For 11 crystals of space group Amm2 I computed the degree of spin polarisation near the Fermi level and net spin moment per atom with PBE in Quantum ESPRESSO, and the results are collected in the table below. The mean atomic mass column comes straight from the chemical formula rather than from the calculations.

<table>
<tr><th>crystal</th><th>degree of spin polarisation (%)</th><th>mean atomic mass (u)</th><th>net moment per atom (μB)</th></tr>
<tr><td>CoAuC2</td><td>56</td><td>69.98</td><td>0.41</td></tr>
<tr><td>TaCo5IrMo</td><td>12</td><td>95.47</td><td>0.21</td></tr>
<tr><td>CoNi3Pd2</td><td>76</td><td>74.64</td><td>0.78</td></tr>
<tr><td>Ti2TaCo3Ge3</td><td>4</td><td>74.60</td><td>0.17</td></tr>
<tr><td>NaLaRu2O6</td><td>2</td><td>46.00</td><td>0.14</td></tr>
<tr><td>NaLaNi2O4</td><td>30</td><td>42.91</td><td>0.10</td></tr>
<tr><td>MnFeNi5Pd</td><td>46</td><td>63.83</td><td>1.24</td></tr>
<tr><td>WMoO5</td><td>6</td><td>51.40</td><td>0.14</td></tr>
<tr><td>MgMnSn2H6</td><td>38</td><td>32.27</td><td>0.25</td></tr>
<tr><td>MgFeSn2H6</td><td>36</td><td>32.36</td><td>0.16</td></tr>
<tr><td>MnFeNi3Pd3</td><td>50</td><td>75.77</td><td>1.21</td></tr>
</table>

Crystals with a higher degree of spin polarisation near the Fermi level tend to have a larger net spin moment per atom as well, though the trend is not strict. The trend breaks for NaLaNi2O4 relative to Ti2TaCo3Ge3, where a higher degree of spin polarisation near the Fermi level (30 % rather than 4 %) comes with a net spin moment per atom that is smaller, namely 0.10 μB rather than 0.17 μB.

Averaged over the 3 entries that contain palladium, the net spin moment per atom is 1.08 μB, while the remaining crystals average 0.20 μB. Of all the entries, MnFeNi5Pd shows the largest net spin moment per atom (1.24 μB) and NaLaNi2O4 the smallest (0.10 μB).